The minimum direct gaps of crystals that contain silicon

For 9 crystals that contain silicon, the minimum direct gaps come from calculations with RPBE+D3 in GPAW. The table collects them. All structures come from an earlier relaxation with PBE. The mean atomic mass column is not computed. It is fixed by the chemical formula.

```
crystal,mean atomic mass (u),minimum direct gap (eV)
SnSiO4 (P2_1),35,2.60
SiGeN2O (Cm),29,3.53
Si4GeC5 (Cm),25,2.05
SiC (zinc blende),20,4.54
SiC (P3m1),20,3.11
Si3N4 (P31c),20,4.80
Si3N4 (P6_3/m),20,4.53
SiO2 (P3_221),20,6.22
Si2CO6 (C222),18,6.29
```

As a tendency, the mean atomic mass is lower in crystals whose minimum direct gap is larger. Compare SnSiO4 with Si4GeC5. The minimum direct gap is 2.60 eV for SnSiO4 and 2.05 eV for Si4GeC5. The mean atomic mass is 35 u for SnSiO4 and 25 u for Si4GeC5, so it is higher for the crystal with the larger minimum direct gap. The minimum direct gap is largest for Si2CO6 (6.29 eV) and smallest for Si4GeC5 (2.05 eV).